Below are 7 point defects in crystals that contain oxygen with their gap between filled and empty levels and maximum atomic spin moment. The values come from calculations with HSE06, run in the unnamed plane-wave code. The crystal structures were relaxed beforehand with a different method, rVV10.

| crystal | crystal structure | defect | gap between filled and empty levels (eV) | max. spin moment of an atom (μB) |
|---|---|---|---|---|
| CuSiO3 | Pmma | Te-doped, cell of 40 atoms | 0.32 | 0.8 |
| SnO | Pmn2_1 | H interstitial, +2.4% biaxial strain in the (010) plane, cell of 33 atoms | 0.64 | 0.1 |
| MnFeH4O4 | P2/m | Cu-doped, cell of 40 atoms | 0.64 | 4.3 |
| PbO | Pbcm | In-doped, cell of 32 atoms | 1.40 | 0.1 |
| CoH2O2 | C2/m | Fe-doped, cell of 50 atoms | 2.65 | 3.5 |
| CrO3 | Ama2 | 16.7% P, −1.2% biaxial strain in the (001) plane | 1.33 | 2.2 |
| WMoO6 | Pm | Ta-doped, cell of 32 atoms | 1.86 | 0.7 |

The gap between filled and empty levels ranges from 0.32 eV for Te-doped CuSiO3 to 2.65 eV for Fe-doped CoH2O2. The gap between filled and empty levels and the maximum atomic spin moment show no clear relation in this table.